This table holds calculated band gap, mean nearest-neighbour distance and lattice parameter c for 7 crystals of space group P-4m2. The method was PBEsol+SOC, and the program was VASP.

| crystal | band gap (eV) | mean nearest-neighbour distance (Å) | c (Å) |
|---|---|---|---|
| ZnPbTe2 | 0.0 | 2.771 | 7.1502 |
| MgZnTe2 | 1.3 | 2.681 | 6.3260 |
| ZnCdTe2 | 0.5 | 2.686 | 6.3234 |
| HgZnTe2 | 0.0 | 2.687 | 6.3103 |
| Ge3Pb | 0.0 | 2.568 | 6.1023 |
| Ge3Sn | 0.0 | 2.535 | 5.9316 |
| Al2SbAs | 0.4 | 2.535 | 5.9295 |

In most cases, where the mean nearest-neighbour distance is larger, the lattice parameter c is larger. Compare HgZnTe2 and MgZnTe2. HgZnTe2 has the larger mean nearest-neighbour distance, 2.687 Å against 2.681 Å. Its lattice parameter c, 6.3103 Å, is still smaller than the 6.3260 Å of MgZnTe2.